The table below lists the lattice parameter b and Debye temperature of 7 crystals of space group C2 that contain fluorine, calculated with PET-MAD-S 1.6 in UPET.

```json
[
  {"crystal": "GeSn3F8", "b (Å)": 7.1526, "elastic Debye temperature (K)": 154},
  {"crystal": "Ge3SnF8", "b (Å)": 7.0458, "elastic Debye temperature (K)": 167},
  {"crystal": "Sc2In2P3F3", "b (Å)": 5.9441, "elastic Debye temperature (K)": 275},
  {"crystal": "Ga4As3F3", "b (Å)": 5.9437, "elastic Debye temperature (K)": 280},
  {"crystal": "Ga4P3F3", "b (Å)": 5.7436, "elastic Debye temperature (K)": 337},
  {"crystal": "Ga4N3F3", "b (Å)": 4.7909, "elastic Debye temperature (K)": 515},
  {"crystal": "Al4N3F3", "b (Å)": 4.5837, "elastic Debye temperature (K)": 757}
]
```

The highest Debye temperature in the table belongs to Al4N3F3 (757 K), the lowest to GeSn3F8 (154 K). Lattice parameter b and Debye temperature rank the crystals in fully reversed order, with no exceptions. Each step in Ga4N3F3 515 K, Ga4P3F3 337 K, Ga4As3F3 280 K swaps one element for a heavier member of the same group, and each step lowers the Debye temperature.